We calculated the mean nearest-neighbour distance and density of 19 crystals of space group Fm-3m. The method was PBEsol. The calculations ran in VASP. Note the difference between the columns. The mean atomic mass follows from the formula, not from the calculations.

| crystal | mean nearest-neighbour distance (Å) | density (g/cm³) | mean atomic mass (u) |
|---|---|---|---|
| K2CaMgF6 | 2.200 | 2.90 | 26 |
| LaGdB12 | 1.836 | 5.09 | 30 |
| Ca2ScTaO6 | 2.143 | 5.22 | 40 |
| NaSr2IO6 | 2.104 | 5.25 | 42 |
| Sr2ZnMoO6 | 2.099 | 5.80 | 43 |
| La2TiCoO6 | 2.082 | 7.02 | 48 |
| K6Br3N | 2.954 | 2.13 | 49 |
| CsRbSb2O6 | 2.214 | 6.78 | 56 |
| Ti6Ga16Ni7 | 2.473 | 7.50 | 63 |
| AgW2O6 | 2.014 | 8.32 | 64 |
| Ba2TaSnO6 | 2.210 | 7.46 | 67 |
| FeCo8Se8 | 2.258 | 7.41 | 68 |
| K2GaTlBr6 | 2.864 | 4.02 | 83 |
| Cr3W | 2.523 | 11.41 | 85 |
| Na2PtI6 | 2.925 | 5.11 | 111 |
| Pd6SnPb | 2.833 | 12.45 | 121 |
| Cs2HfI6 | 3.103 | 5.24 | 134 |
| Hg6Mo | 2.995 | 14.19 | 186 |
| EuAu3 | 2.979 | 15.16 | 186 |

The mean atomic mass and the mean nearest-neighbour distance tend to rise together. There may be exceptions. The tendency does not hold for AgW2O6 and K2CaMgF6. The mean atomic mass of AgW2O6 is 64 u, that of K2CaMgF6 is 26 u. The mean nearest-neighbour distance of AgW2O6 is 2.014 Å, that of K2CaMgF6 is 2.200 Å, so it is smaller for AgW2O6. The largest mean nearest-neighbour distance in the table belongs to Cs2HfI6, at 3.103 Å. The smallest belongs to LaGdB12, at 1.836 Å.